r2SCAN+rVV10 calculations in VASP give the band gaps shown below for 9 crystals that contain iodine. Prior to these runs, each structure was relaxed with r2SCAN+D3(BJ). Mean atomic masses come directly from the formulas, not from the calculations.

```
crystal  structure  mean atomic mass (u)  band gap (eV)
LaIO        P4/nmm                  93.9          3.759
PbI2     CdI2 type                 153.7          2.602
HgI2        Cmc2_1                 151.5          2.177
ZrIN          Pmmn                  77.4          1.666
InCuI4        C2/m                 114.3          0.254
WMoP2I2     Pmc2_1                  99.3          0.000
PI5         P4/nmm                 110.9          0.000
Sb2PI         P3m1                 100.3          0.000
WAsI            Pm                 128.6          0.000
```

Here the mean atomic mass and the band gap are not clearly related.